Calculated Fermi velocity and lattice parameter a for crystals of the CsCl type that contain nickel

For 7 crystals of the CsCl type that contain nickel we have calculated the Fermi velocity and lattice parameter a with LAK, and the runs were done in VASP. The results are tabulated below. Mean atomic masses are worked out from the formulae alone and are not part of the computed results.

```
crystal  mean Fermi velocity (×10⁵ m/s)  mean atomic mass (u)  a (Å)
LiNi                              4.785                    33   2.84
BeNi                              4.451                    34   2.61
TiNi                              3.585                    53   3.03
FeNi                              2.701                    57   2.89
NiGe                              7.028                    66   2.98
NiRu                              4.966                    80   2.94
NiSn                              6.058                    89   3.22
```

The largest lattice parameter a in the table belongs to NiSn (3.22 Å), and the smallest to BeNi (2.61 Å). By and large, the lattice parameter a rises with the mean atomic mass. Crystals whose mean atomic mass is higher tend to have a lattice parameter a that is larger. It does not hold for NiRu against TiNi: mean atomic mass 80 u against 53 u, but lattice parameter a 2.94 Å against 3.03 Å, so the lattice parameter a of NiRu is smaller.